### Calculated effective electron mass, band gap and effective hole mass for crystals of space group Amm2

For 7 crystals of space group Amm2, the table gives the effective electron mass, band gap and effective hole mass as calculated with LDA in Quantum ESPRESSO 7.5. The formula gives the mean atomic mass directly, independent of the calculations.

| crystal | electron mass (mₑ) | band gap (eV) | hole mass (mₑ) | mean atomic mass (u) |
|---|---|---|---|---|
| Al4AsP3 | 0.298 | 1.16 | 0.3 | 34.5 |
| ScVPb2O6 | 1.436 | 1.84 | 0.5 | 60.6 |
| Ga4AsP3 | 0.332 | 1.19 | 0.2 | 55.8 |
| GeSnO3 | 0.365 | 1.40 | 1.5 | 47.9 |
| SnSiO3 | 0.461 | 0.80 | 1.1 | 39.0 |
| VInPb2O6 | 1.234 | 2.13 | 0.6 | 67.6 |
| LiYS2O8 | 1.301 | 4.96 | 2.5 | 24.0 |

Crystals with a larger band gap mostly have a larger effective electron mass as well. Ga4AsP3 and SnSiO3 break the tendency. The band gap is larger for Ga4AsP3 (1.19 eV, against 0.80 eV), while the effective electron mass is smaller for Ga4AsP3 (0.332 mₑ, against 0.461 mₑ). The effective electron mass is largest for ScVPb2O6 and smallest for Al4AsP3: 1.436 mₑ against 0.298 mₑ.